This table summarizes minimum direct gap and effective electron mass of 6 crystals with the half-Heusler structure that contain germanium, as computed at the PBE level with FLEUR. Before the present calculations, each structure was relaxed with PBEsol. Mean atomic mass is derived from composition, not from the calculations.

```
crystal  mean atomic mass (u)  minimum direct gap (eV)  electron mass (mₑ)
SrMgGe                     62                      0.9                0.09
ZrNiGe                     74                      1.0                0.67
CaMgGe                     46                      1.2                0.34
HfNiGe                    103                      1.2                0.62
HfPtGe                    149                      1.3                1.00
TiNiGe                     60                      1.4                0.91
```

The data show a tendency for minimum direct gap to be larger where effective electron mass is larger. An exception is ZrNiGe, whose effective electron mass of 0.67 mₑ exceeds that of CaMgGe (0.34 mₑ), yet whose minimum direct gap (1.0 eV) is smaller than that of CaMgGe (1.2 eV). Effective electron mass decreases monotonically along TiNiGe 0.91 mₑ, ZrNiGe 0.67 mₑ, HfNiGe 0.62 mₑ, where a single element moves down its group.